Calculations with PET-OMAD-S in UPET gave volume per atom and density for 15 crystals of space group P1, as tabulated below. Unlike the other columns, mean atomic mass follows from the formula alone.

```
crystal         volume per atom (Å³)  density (g/cm³)  mean atomic mass (u)
Sr4Hf4Pb4BiAs                 28.124             9.18                   156
Ge2SnPbBi4Te10                32.582             7.31                   144
Te5Se                         30.170             6.58                   119
Al3Ga2InSb6                   29.723             4.96                    89
SiGeSnPb2C3                   17.916             7.76                    84
GaInAs2                       25.374             5.47                    84
In4B2As3P3                    21.172             5.22                    67
Si5GeSn2                      23.523             3.97                    56
Si3Ge5                        19.624             4.73                    56
Cd4Si2GeSnN8                  12.976             6.47                    51
Al6Ga4In2As3P9                21.718             3.74                    49
Zr3HfO8                       11.138             7.21                    48
Al2Ga3InP6                    21.038             3.71                    47
YSc2Al2InN6                   13.347             4.48                    36
Mg2AsP7                       19.721             2.87                    34
```

Volume per atom is largest for Ge2SnPbBi4Te10 (32.582 Å³) and smallest for Zr3HfO8 (11.138 Å³). The table shows a tendency for mean atomic mass to be higher where volume per atom is larger. Compare Al6Ga4In2As3P9 and SiGeSnPb2C3: Al6Ga4In2As3P9 has the larger volume per atom (21.718 Å³, 17.916 Å³), yet its mean atomic mass of 49 u is lower than that of SiGeSnPb2C3, 84 u. Another exception: Mg2AsP7 has a larger volume per atom than Cd4Si2GeSnN8 (19.721 Å³ versus 12.976 Å³), while its mean atomic mass is lower (34 u versus 51 u).